Comparison of oxygen interstitials by maximum shift of a host atom and gap between filled and empty levels

Below are the maximum shift of a host atom and gap between filled and empty levels of 9 oxygen interstitials, obtained from PBEsol calculations in Quantum ESPRESSO 7.5.

```
crystal    crystal structure                                                                      defect  max. shift of a host atom (Å)  gap between filled and empty levels (eV)
Li2TaNbO6                 R3                                            O interstitial, cell of 41 atoms                           0.78                                       2.9
CaF2                fluorite                                            O interstitial, cell of 49 atoms                           0.11                                       0.8
Al2PN                    R3m  O interstitial, −1.5% biaxial strain in the (0001) plane, cell of 29 atoms                           0.66                                       0.0
MgZnCdO3              P2_1/m                                            O interstitial, cell of 25 atoms                           0.68                                       1.1
Ga2O3                   R-3c                                            O interstitial, cell of 41 atoms                           0.73                                       2.1
ZrHf2TiO8              I-42m                                            O interstitial, cell of 25 atoms                           0.77                                       3.1
Si3N4                  I-43d                                            O interstitial, cell of 29 atoms                           0.51                                       3.2
InAlN2                  R-3m  O interstitial, −0.5% biaxial strain in the (0001) plane, cell of 29 atoms                           0.71                                       1.8
CsAuCl3               I4/mmm                                            O interstitial, cell of 31 atoms                           1.09                                       0.3
```

The gap between filled and empty levels and the maximum shift of a host atom show no clear relation in this table. At the top of the gap between filled and empty levels scale stands the O interstitial in Si3N4 with 3.2 eV, at the bottom the O interstitial in Al2PN with 0.0 eV.